### Computed values of surface energy and mean nearest-neighbour distance: films with (001) faces

Listed below are 9 films with (001) faces with their surface energy and mean nearest-neighbour distance, as obtained from MACE-MPA-0 calculations in MACE.

```
crystal,crystal structure,film,surface energy (J/m²),mean nearest-neighbour distance (Å)
Ag2SeO4(001),Fddd,12.5 Å,0.323,1.8717
VB(001),Cmcm,7.4 Å,3.888,1.9670
ZrTi4N5(001),Immm,7.6 Å,2.430,2.0410
HfO2(001),Pbca,15.1 Å,1.485,2.0675
MgO(001),rock salt,6.3 Å,0.790,2.1173
MoP4(001),C2/c,5.4 Å,0.926,2.2308
W2MoSi6(001),C2/m,8.9 Å,2.635,2.5131
TiSiGe(001),C2/c,6.5 Å,1.477,2.5773
NbPt2(001),Immm,4.2 Å,1.887,2.8306
```

Of all entries, NbPt2(001) has the largest mean nearest-neighbour distance, 2.8306 Å, and Ag2SeO4(001) the smallest mean nearest-neighbour distance, 1.8717 Å. No clear relation between surface energy and mean nearest-neighbour distance is seen in this table. Although HfO2(001) and TiSiGe(001) are close in surface energy, at 1.485 J/m² and 1.477 J/m², they differ clearly in mean nearest-neighbour distance, at 2.0675 Å and 2.5773 Å.